I ran MACE-MPA-0 calculations in MACE for 10 crystals of space group C2/m that contain oxygen, and the table gives the bulk modulus, longitudinal speed of sound and minimum optical phonon frequency that came out of them.

```
crystal,bulk modulus (GPa),longitudinal speed of sound (km/s),min. optical phonon at Γ (cm⁻¹)
LiLa3Au2O6,82,4.226,44
BaCa3O4,82,6.054,98
KScHf2O6,93,5.239,-53
KHf2BiO6,96,4.780,-43
Cd2GeSn2O8,110,5.154,32
MgZn2Cd2O5,142,5.683,31
Sr2ZrSnO6,145,6.573,75
Mg2TiGeO6,163,7.216,-105
Zr3GeO8,182,7.473,45
HfTi2NbO8,185,7.076,-124
```

On the whole, the longitudinal speed of sound is higher where the bulk modulus is higher, though not in every case. Compare Cd2GeSn2O8 with BaCa3O4. Although Cd2GeSn2O8 has the higher bulk modulus, 110 GPa against 82 GPa, its longitudinal speed of sound of 5.154 km/s is lower than that of BaCa3O4, 6.054 km/s.

In the table below I list a negative frequency wherever the calculation gave an imaginary one. An imaginary frequency means that the structure is not stable in this form.